# Crystals that contain indium: formation energy, bulk modulus, volume per atom and density

This table contains the formation energy, bulk modulus, volume per atom and density of 10 crystals that contain indium. All values were obtained from calculations with PET-OMAD-S+D3(BJ) in UPET 0.3.1.

```
crystal     structure  formation energy (eV/atom)  bulk modulus (GPa)  volume per atom (Å³)  density (g/cm³)
Y2Al2In3N7        R3m                       −0.83              192.39                11.568            6.914
ScInN2           P3m1                       −0.95              143.75                14.463            5.390
AlGaIn4P6        P3m1                       −0.22               73.66                23.008            4.462
ScInN2           R-3m                       −1.06              201.58                11.557            6.746
InN          wurtzite                       −0.07              138.73                15.228            7.024
ScAl4InN6          Cm                       −1.31              178.67                11.546            4.216
Ga2In3As5        Imm2                       −0.17               62.43                25.113            5.677
Ga5In3N8         P3m1                       −0.38              162.34                12.663            6.598
In6Sb2As3P       P31m                       −0.07               54.88                28.724            5.724
Sc2Ga3InN6      P-3m1                       −0.85              215.51                10.283            6.701
```

The bulk modulus ranges from 54.88 GPa for In6Sb2As3P to 215.51 GPa for Sc2Ga3InN6. On the whole, the volume per atom is smaller where the bulk modulus is higher.

Y2Al2In3N7 departs from this tendency: its bulk modulus is higher than that of ScAl4InN6 (192.39 GPa against 178.67 GPa), yet its volume per atom is larger (11.568 Å³ against 11.546 Å³). A mean bulk modulus of 176.14 GPa is found for the 7 crystals that contain nitrogen, compared with 63.66 GPa for the rest of the table.